# Crystals of space group R-3m, calculated Fermi velocity and degree of spin polarisation near the Fermi level

We ran PBE calculations in FLEUR MaX-R8.1 for 7 crystals of space group R-3m and report their Fermi velocity and degree of spin polarisation near the Fermi level in the following table. We did not relax the structures with the same method: that step was done with LDA. No calculation was needed for the mean atomic mass, which is given by the formula.

| crystal | mean Fermi velocity (×10⁵ m/s) | mean atomic mass (u) | degree of spin polarisation (%) |
|---|---|---|---|
| NaSmS2 | 0.6 | 59.4 | 100 |
| NiPd | 3.0 | 82.6 | 75 |
| CoPt | 4.1 | 127.0 | 63 |
| NiPt | 3.4 | 126.9 | 61 |
| MnW3 | 4.7 | 151.6 | 36 |
| TaCrC2 | 3.5 | 64.2 | 32 |
| FeW3 | 4.7 | 151.8 | 29 |

The highest degree of spin polarisation near the Fermi level belongs to NaSmS2, at 100 %. The lowest belongs to FeW3, at 29 %. As a rule, the Fermi velocity tends to be lower where the degree of spin polarisation near the Fermi level is higher. Compare CoPt and NiPt: CoPt has a higher degree of spin polarisation near the Fermi level, 63 % against 61 %, and still its Fermi velocity of 4.1 ×10⁵ m/s is higher than the 3.4 ×10⁵ m/s of NiPt.